## Computed transverse speed of sound, Young's modulus and bulk modulus across crystals of four elements

Calculations with MACE 0.3.16 at the MACE-MPA-0 level have now been completed for 9 crystals of four elements, and the table gives their transverse speed of sound, Young's modulus and bulk modulus.

```
crystal              transverse speed of sound (km/s)  Young's modulus (GPa)  bulk modulus (GPa)
Al4CoNi2Pt (P4/mmm)                               2.9                 179.79               184.0
Zr2GeSnO8 (Cmm2)                                  3.9                 227.10               182.4
YScIn2N4 (Imma)                                   3.9                 247.19               159.2
HfWSiC (R3m)                                      2.3                 162.09               139.2
YMn6Ge5Sn (P-6m2)                                 3.2                 186.23               103.0
La2Al4Ni3Ag3 (Amm2)                               2.4                 102.91                86.7
La8Se3S5O4 (P1)                                   2.3                  79.23                69.5
La2Te2BrCl (Pmc2_1)                               2.1                  67.49                55.7
BaCaC2O6 (R-3m)                                   2.5                  54.12                55.6
```

Crystals with a higher bulk modulus mostly have a higher Young's modulus as well, though not in every case. For Al4CoNi2Pt and YScIn2N4, things go the other way: Al4CoNi2Pt leads in bulk modulus with 184.0 GPa against 159.2 GPa, but its Young's modulus is lower, at 179.79 GPa compared with 247.19 GPa. Ranked by Young's modulus, YScIn2N4 stands at the top with 247.19 GPa and BaCaC2O6 at the bottom with 54.12 GPa. For the rest of the table the mean Young's modulus is 176.09 GPa, whereas the 3 crystals that contain lanthanum average 83.21 GPa.